For 16 crystals of space group R-3m, the volume per atom and maximum atomic spin moment were computed with PBE, using VASP 6.6.1. The results are given in the table. Keep in mind that the mean atomic mass is taken from the formula and is not an outcome of the calculations.

| crystal | mean atomic mass (u) | volume per atom (Å³) | max. spin moment of an atom (μB) |
|---|---|---|---|
| MnO | 35.5 | 10.90 | 4.3 |
| K4Mg2Ni6Au | 58.0 | 21.71 | 0.2 |
| Rb5MnGe8 | 76.0 | 33.63 | 3.6 |
| YFe2Co | 64.9 | 15.22 | 2.4 |
| Fe3Co | 56.6 | 10.78 | 1.7 |
| Fe6HgSi4 | 58.9 | 12.58 | 1.8 |
| FeAu | 126.4 | 15.30 | 2.9 |
| Gd2Zn17 | 75.1 | 16.27 | 6.8 |
| Ca3Al7Ni2 | 35.5 | 18.89 | 0.0 |
| V6FeNi6 | 54.9 | 11.94 | 0.3 |
| HfCrC2 | 63.6 | 10.57 | 1.7 |
| Mn2NiMo | 66.1 | 12.13 | 1.2 |
| CaMnO2 | 31.8 | 12.54 | 4.5 |
| Li2NbCr3O8 | 27.9 | 10.73 | 2.8 |
| Y2Mn5Co12 | 61.0 | 12.50 | 1.2 |
| CrCo2Cu | 58.4 | 11.09 | 2.0 |

Sorting the table by mean atomic mass does not bring the maximum atomic spin moment into any recognizable order.